We calculated the formation energy, longitudinal speed of sound and bulk modulus of 10 crystals that contain silicon with MACE-MPA-0 in MACE, and the table collects the results. The formula alone fixes the mean atomic mass, so this column is not a calculated result.

```
crystal        structure  formation energy (eV/atom)  mean atomic mass (u)  longitudinal speed of sound (km/s)  bulk modulus (GPa)
MgCdSi4Sn2O12         C2                      -2.440                 33.92                                5.86                94.8
Si3SnO8               P2                      -2.409                 27.58                                9.54               268.1
Zr3Ru2MoSi3         Amm2                      -0.874                 72.89                                6.54               194.5
Ni2PtIrSi4            Pm                      -0.603                 77.13                                5.48               176.9
Ni2PdPtSi2Ge2         Pm                      -0.463                 77.54                                4.91               140.4
CoNiIrSi6           I4mm                      -0.462                 53.15                                6.17               175.8
HfTaSi4             C2/m                      -0.462                 78.63                                6.00               164.8
VW2Si6              Immm                      -0.389                 65.24                                7.75               265.6
NiRuSiGe            P4mm                      -0.298                 65.12                                5.25               184.5
SiSn                Imm2                       0.210                 73.40                                4.36                55.8
```

Comparing any two crystals, the one with the higher bulk modulus usually has the higher longitudinal speed of sound too. The tendency does not hold for NiRuSiGe and HfTaSi4. Although NiRuSiGe has the higher bulk modulus, 184.5 GPa compared with 164.8 GPa, its longitudinal speed of sound of 5.25 km/s is lower than the 6.00 km/s of HfTaSi4. Of all entries, Si3SnO8 has the highest longitudinal speed of sound (9.54 km/s) and SiSn has the lowest (4.36 km/s). These results say nothing about whether each crystal can be made. Several exist only as calculated structures.